The table listed the work function, surface energy and density of states near the Fermi level of 10 films with (11-20) faces that contain platinum, calculated with PBE in Quantum ESPRESSO 7.5.

```
crystal          crystal structure   film  work function (eV)  surface energy (J/m²)  DOS within 0.2 eV of the Fermi level (states/eV per atom)
Cu2Pt(11-20)                 P-3m1  6.7 Å                 4.7                    1.8                                                      0.634
MgPtO2(11-20)                 R-3m  8.9 Å                 4.4                    0.9                                                      1.118
PdPtTe2(11-20)                 R3m  8.0 Å                 4.8                    0.6                                                      0.616
Pt(11-20)                      hcp  8.3 Å                 5.3                    1.8                                                      2.145
CoPtO2(11-20)                 R-3m  5.7 Å                 4.9                    1.6                                                      0.609
PdPtBiSb(11-20)               P3m1  4.3 Å                 3.8                    0.4                                                      0.510
NiPt(11-20)                WC type  9.5 Å                 4.9                    1.9                                                      1.609
Ni2PtSi6(11-20)              P-3m1  3.9 Å                 4.6                    1.1                                                      0.388
Al3PtIr(11-20)                P3m1  6.3 Å                 4.7                    1.5                                                      0.449
CuPt(11-20)                   R-3m  9.6 Å                 4.9                    1.9                                                      0.592
```

The table showed a tendency for crystals of larger work function to have a higher surface energy. Not every crystal followed this tendency. PdPtTe2(11-20), with a work function of 4.8 eV, had a larger work function than Ni2PtSi6(11-20) (4.6 eV), yet its surface energy of 0.6 J/m² was lower than the 1.1 J/m² of Ni2PtSi6(11-20). Pt(11-20) and NiPt(11-20) likewise did not follow the tendency: with 5.3 eV against 4.9 eV, Pt(11-20) had the larger work function, while its surface energy was lower, at 1.8 J/m² against 1.9 J/m² for NiPt(11-20).